Computed density of states near the Fermi level and net spin moment per atom for single layers

The following table holds 12 single layers together with their density of states near the Fermi level and net spin moment per atom, all calculated by me with PBEsol in GPAW 26.7.0. The geometries come from a prior relaxation with PBE.

| crystal | DOS within 0.2 eV of the Fermi level (states/eV per atom) | net moment per atom (μB) |
|---|---|---|
| MnAlGaSe4 | 0.25 | 0.64 |
| MnAlGaS4 | 0.26 | 0.63 |
| MnAlGaTe4 | 0.30 | 0.63 |
| VMo2S6 | 0.33 | 0.03 |
| Mg3CuCl8 | 0.37 | 0.08 |
| VSn2S6 | 0.40 | 0.11 |
| VSnS4 | 0.43 | 0.12 |
| HfVS4 | 0.49 | 0.17 |
| ZrTiVS6 | 0.53 | 0.12 |
| CrBi2Te2S2 | 0.55 | 0.57 |
| VMoSe4 | 0.68 | 0.01 |
| Fe2GePbI2 | 0.80 | 0.92 |

The net spin moment per atom ranges from 0.01 μB for VMoSe4 up to 0.92 μB for Fe2GePbI2. Knowing the net spin moment per atom of a crystal in this table tells me little about its density of states near the Fermi level.